For 20 crystals that contain iron, the table gives the formation energy and volume per atom as calculated with LDA in GPAW 26.7.0.

```
crystal        structure  formation energy (eV/atom)  volume per atom (Å³)
MnFeCo              P3m1                       -0.04                 9.781
Fe2CoNi           P4/mmm                        0.08                10.093
FeNi4               Immm                       -0.03                10.176
BaMgFeH6           F-43m                       -0.44                10.191
FeCoNi2             C2/m                        0.01                10.225
FeCo           CsCl type                        0.02                10.607
Sr2FeH6            Fm-3m                       -0.70                10.658
Fe4Si3Ge              R3                       -0.57                10.807
TiFe8Mo3            P3m1                       -0.21                11.389
TiFe8W3             P3m1                       -0.22                11.425
BaSrFeH6           F-43m                       -0.65                11.779
TiNbMn2Fe2        Cmc2_1                       -0.32                11.906
FeSi2             P4/mmm                       -0.55                12.009
TaFeP               Pnma                       -1.04                12.112
FeRuSi4           P4/mmm                       -0.45                13.051
Ti2MnAl2FePt2      P-4m2                       -0.74                13.110
FeIr2Sn          Heusler                        0.13                14.561
Nb4FeSi           P4/mcc                       -0.36                15.310
FeTe2               Pa-3                       -0.31                19.018
GaFeAg2Te4           I-4                       -0.02                27.375
```

The largest volume per atom belongs to GaFeAg2Te4 at 27.375 Å³, the smallest volume per atom to MnFeCo at 9.781 Å³. The volume per atom says little about the formation energy in this set of crystals. With 10.093 Å³ and 10.191 Å³, Fe2CoNi and BaMgFeH6 are close in volume per atom, while their formation energy is clearly apart (0.08 eV/atom and -0.44 eV/atom).